Calculated change in volume per atom and distance to the site's neighbours of point defects in crystals that contain germanium

The following table gives the calculated change in volume per atom and distance to the site's neighbours of 9 point defects in crystals that contain germanium. The calculations were carried out with PBEsol in VASP 6.6.1.

```json
[
  {"crystal": "WSiGe", "crystal structure": "Amm2", "defect": "25% Mn", "change in volume (%)": -2.26, "mean distance to neighbours (Å)": 2.626},
  {"crystal": "Si3GeC2", "crystal structure": "I-4m2", "defect": "25% N", "change in volume (%)": 7.53, "mean distance to neighbours (Å)": 1.867},
  {"crystal": "W3Si5Ge", "crystal structure": "Cm", "defect": "Al-doped, cell of 27 atoms", "change in volume (%)": 0.53, "mean distance to neighbours (Å)": 2.646},
  {"crystal": "Si4GeSn", "crystal structure": "Cm", "defect": "In-doped, cell of 36 atoms", "change in volume (%)": 1.18, "mean distance to neighbours (Å)": 2.615},
  {"crystal": "Si2Ge", "crystal structure": "P3m1", "defect": "As-doped, cell of 48 atoms", "change in volume (%)": 0.21, "mean distance to neighbours (Å)": 2.468},
  {"crystal": "TiNbGe2", "crystal structure": "Cmmm", "defect": "25% Ta", "change in volume (%)": 0.72, "mean distance to neighbours (Å)": 2.618},
  {"crystal": "SiGe", "crystal structure": "R3m", "defect": "4.76% P", "change in volume (%)": -0.68, "mean distance to neighbours (Å)": 2.357},
  {"crystal": "SiGeSn", "crystal structure": "P3m1", "defect": "25% As", "change in volume (%)": 0.89, "mean distance to neighbours (Å)": 2.473},
  {"crystal": "Ge3Sn", "crystal structure": "R3m", "defect": "16.7% P", "change in volume (%)": -1.46, "mean distance to neighbours (Å)": 2.445}
]
```

For these crystals, knowledge of the change in volume per atom gives no clear indication of the distance to the site's neighbours.